Listed below are the calculated minimum direct gaps of 15 crystals of four elements. The calculations were done with PBE0 in the unnamed plane-wave code. The geometries entering these calculations come from a prior relaxation with r2SCAN. Unlike the other columns, the mean atomic mass does not come from the calculations but simply from the formula.

| crystal | minimum direct gap (eV) | mean atomic mass (u) |
|---|---|---|
| Li4TiCO6 (C2) | 6.90 | 15.30 |
| CdHgSeS (Pmm2) | 1.46 | 106.01 |
| Li2La2Si3O10 (I4/mmm) | 6.02 | 31.53 |
| Li4ZrCO6 (C2) | 6.99 | 18.92 |
| Sc2GeTe2S2 (Imm2) | 1.39 | 68.84 |
| GaInCu2Te4 (I-4) | 1.74 | 102.75 |
| BaSrZr2O6 (P4/mmm) | 5.86 | 50.34 |
| GeBi2Te2S2 (I-4m2) | 0.56 | 115.70 |
| GeBi2Te3Se (Imm2) | 0.58 | 136.05 |
| Sc2TaVO8 (I-4) | 4.86 | 37.48 |
| Na2La2Si3O10 (I4/mmm) | 6.10 | 33.41 |
| NbAl2SbO8 (Cm) | 5.84 | 33.05 |
| SrBiClO2 (Cmcm) | 5.33 | 72.81 |
| Li4HfCO6 (C2) | 7.02 | 26.19 |
| Zr2HfTiO8 (P2/m) | 4.81 | 44.73 |

The minimum direct gap ranges from 0.56 eV for GeBi2Te2S2 to 7.02 eV for Li4HfCO6. Looking down the table, one sees that the mean atomic mass mostly runs opposite to the minimum direct gap: crystals with a larger minimum direct gap usually have a lower mean atomic mass. The trend does not hold for GaInCu2Te4 and Sc2GeTe2S2. Although GaInCu2Te4 has the larger minimum direct gap of the two (1.74 eV against 1.39 eV), its mean atomic mass is higher than that of Sc2GeTe2S2 (102.75 u against 68.84 u). The 10 crystals that contain oxygen have a mean minimum direct gap of 5.97 eV, compared with 1.15 eV for the remaining crystals. Consider Li4TiCO6 6.90 eV, Li4ZrCO6 6.99 eV, Li4HfCO6 7.02 eV. Here one element is exchanged for the one below it in the same group, and each exchange raises the minimum direct gap.